Crystals that contain gallium and their volume per atom and density

The volume per atom and density of 10 crystals that contain gallium are given below. Each value is a calculated result. The calculations used PBEsol in SIESTA 5.4.2.

| crystal | structure | volume per atom (Å³) | density (g/cm³) |
|---|---|---|---|
| Ga3BiAs2 | I-4m2 | 25.947 | 6.1 |
| GaIn2P3 | I-4m2 | 23.924 | 4.5 |
| GaTlSeO | Pmm2 | 22.450 | 6.8 |
| Ga2AsP | R3m | 21.748 | 4.7 |
| GaIn3As2N2 | Pm | 20.205 | 6.1 |
| GaCuS2 | R-3m | 19.301 | 4.2 |
| CrGa4 | Im-3m | 17.590 | 6.2 |
| Ta2GaMo | Heusler | 16.319 | 13.4 |
| TiGa3 | I4/mmm | 15.390 | 6.9 |
| GaOs2P | P2_1 | 14.039 | 14.2 |

Ga3BiAs2 has the largest volume per atom in the table, at 25.947 Å³. GaOs2P has the smallest, at 14.039 Å³. Crystals with a larger volume per atom mostly have a lower density. This is a tendency, not a strict rule.

Ga3BiAs2 and GaCuS2 go against this tendency. Ga3BiAs2 has the larger volume per atom, 25.947 Å³ against 19.301 Å³. Yet its density is higher, 6.1 g/cm³ against 4.2 g/cm³. The mean atomic mass of Ga3BiAs2 is 94.7 u. For GaCuS2 it is 49.3 u. Density equals mean atomic mass divided by volume per atom. The heavier atoms outweigh the larger volume per atom of Ga3BiAs2. This is why Ga3BiAs2 is denser than GaCuS2. The mean volume per atom is 22.633 Å³ for the 3 crystals that contain arsenic. It is 18.430 Å³ for the others.